# Debye temperature, Young's modulus and longitudinal speed of sound of crystals of space group P4/mmm that contain platinum

Calculations with PBE in VASP supply the Debye temperature, Young's modulus and longitudinal speed of sound of 10 crystals of space group P4/mmm that contain platinum, which the following table sets side by side.

\begin{tabular}{lrrr}
\hline
crystal & elastic Debye temperature (K) & Young's modulus (GPa) & longitudinal speed of sound (km/s) \\
\hline
LaPt2Sn & 161.10 & 61.5 & 3.27 \\
Pt2SiGe & 145.41 & 43.7 & 3.72 \\
AgPt & 216.84 & 113.1 & 3.73 \\
Y2ZnPt & 249.48 & 94.7 & 3.93 \\
ZnPt & 284.80 & 171.6 & 4.20 \\
PdPt & 255.00 & 160.4 & 4.21 \\
PtIr & 326.59 & 329.2 & 4.66 \\
CoPt & 367.96 & 280.1 & 4.83 \\
Fe3Pd2Pt & 370.85 & 214.2 & 5.02 \\
Fe3Co2Pt & 399.16 & 217.1 & 5.30 \\
\hline
\end{tabular}

Crystals with a higher longitudinal speed of sound mostly have a higher Debye temperature as well. Compare Pt2SiGe with LaPt2Sn. The longitudinal speed of sound is higher for Pt2SiGe, 3.72 km/s against 3.27 km/s, and still the Debye temperature of Pt2SiGe is lower: 145.41 K against 161.10 K.